The values in the table are the density, Young's modulus, mean nearest-neighbour distance and formation energy of 12 crystals that contain phosphorus, each calculated with PET-OMAD-S in UPET.

| crystal | structure | density (g/cm³) | Young's modulus (GPa) | mean nearest-neighbour distance (Å) | formation energy (eV/atom) |
|---|---|---|---|---|---|
| Ta3Nb3P2N4 | P1 | 10.45 | 334.46 | 2.2609 | -0.9350 |
| CaTiPN | R3m | 3.82 | 156.67 | 2.3007 | -1.2348 |
| Ga3BP4 | P-43m | 4.05 | 134.17 | 2.1481 | -0.2898 |
| AlGa3P4 | P-4m2 | 3.70 | 111.45 | 2.3575 | -0.4425 |
| Al2InP3 | I-4m2 | 3.30 | 93.68 | 2.4015 | -0.4354 |
| Al2InSbP2 | I-4m2 | 3.95 | 81.24 | 2.4692 | -0.2607 |
| Ga3Sb2P | Imm2 | 5.29 | 81.11 | 2.4561 | -0.1860 |
| Mg2GePBr3 | P4/mmm | 4.07 | 72.14 | 2.7000 | -0.8939 |
| In4As3P | R3m | 5.39 | 68.95 | 2.6010 | -0.1944 |
| YAg2PS4 | C2/m | 5.21 | 63.42 | 2.5628 | -0.6509 |
| Ga3In3Sb5P | Cm | 5.54 | 59.60 | 2.5986 | -0.1118 |
| Zn6P3I2Br | P31m | 4.62 | 33.99 | 2.3806 | -0.3416 |

Broadly, the crystals with the larger mean nearest-neighbour distances were those with the lower Young's moduli. The tendency did not hold for Mg2GePBr3 and Zn6P3I2Br. Although Mg2GePBr3 had the larger mean nearest-neighbour distance, 2.7000 Å against 2.3806 Å, its Young's modulus was higher (72.14 GPa against 33.99 GPa).